The table below lists the maximum gap near the Fermi level, substitution energy, distance to the site's neighbours and change in volume per atom of 8 mercury-doped crystals that contain arsenic, as calculated with r2SCAN in the unnamed code.

```
crystal,crystal structure,defect,max. gap near the Fermi level (eV),substitution energy (eV),mean distance to neighbours (Å),change in volume (%)
Al4As3P,Amm2,"Hg-doped, cell of 64 atoms",1.57,2.434,2.586,0.616
Ga5As4P,Cm,"Hg-doped, cell of 30 atoms",0.91,1.873,2.585,1.315
GaAs,wurtzite,"Hg-doped, cell of 36 atoms",0.71,1.798,2.589,1.099
In5As3P2,Imm2,"Hg-doped, cell of 30 atoms",0.22,1.567,2.611,-0.191
Cu3AsS4,Pmn2_1,"Hg-doped, cell of 32 atoms",0.50,1.187,2.559,3.422
AlGaIn2Sb3As,Cm,"Hg-doped, cell of 32 atoms",0.23,1.089,2.739,-0.351
ZnCdSi2As4,I-4,"Hg-doped, cell of 64 atoms",1.18,0.897,2.631,0.712
CdSiAs2,I-42d,"Hg-doped, cell of 40 atoms",0.98,0.637,2.653,0.046
```

Hg-doped Cu3AsS4 shows the largest change in volume per atom in the table (3.422 %), while the smallest belongs to Hg-doped AlGaIn2Sb3As (-0.351 %). In general, a larger distance to the site's neighbours goes together with a smaller change in volume per atom. Not every pair follows this pattern. For Hg-doped GaAs the distance to the site's neighbours is 2.589 Å and for Hg-doped Al4As3P it is 2.586 Å, so Hg-doped GaAs has the larger distance to the site's neighbours, yet the change in volume per atom of Hg-doped GaAs, 1.099 %, is larger than the 0.616 % of Hg-doped Al4As3P.